We calculated the minimum direct gaps of 9 crystals that contain selenium. The method was revPBE+D3(BJ). The calculations ran in VASP 6.6.1. The atomic positions and cells had already been relaxed with PBE+D3(BJ). The mean atomic mass is not a result of the calculations. It follows from the formula.

```
crystal            mean atomic mass (u)  minimum direct gap (eV)
Al4Se3S3 (P2/m)                   44.10                    0.662
SiSnSe2S2 (Pm)                    61.48                    0.784
GaSe (P-6m2)                      74.35                    0.854
As2Se3 (C2/m)                     77.35                    0.648
GaIn3Se2S2 (P3m1)                 79.53                    0.627
Ga3Te2Se (C2/m)                   90.56                    0.835
GaIn3Se4 (P3m1)                   91.26                    0.438
BiSb3Te3Se3 (Pm)                 119.40                    0.237
Bi2TeSeS (R3m)                   131.32                    0.228
```

Compare the minimum direct gap with the mean atomic mass. Where the minimum direct gap is larger, the mean atomic mass tends to be lower. Compare GaSe with Al4Se3S3. GaSe has a minimum direct gap of 0.854 eV, Al4Se3S3 one of 0.662 eV. Still, GaSe has a higher mean atomic mass, with 74.35 u against 44.10 u. Take the 3 crystals that contain tellurium. Their minimum direct gaps average 0.433 eV. The remaining crystals average 0.669 eV. These calculations do not settle whether each crystal can be made. Several may exist only on paper.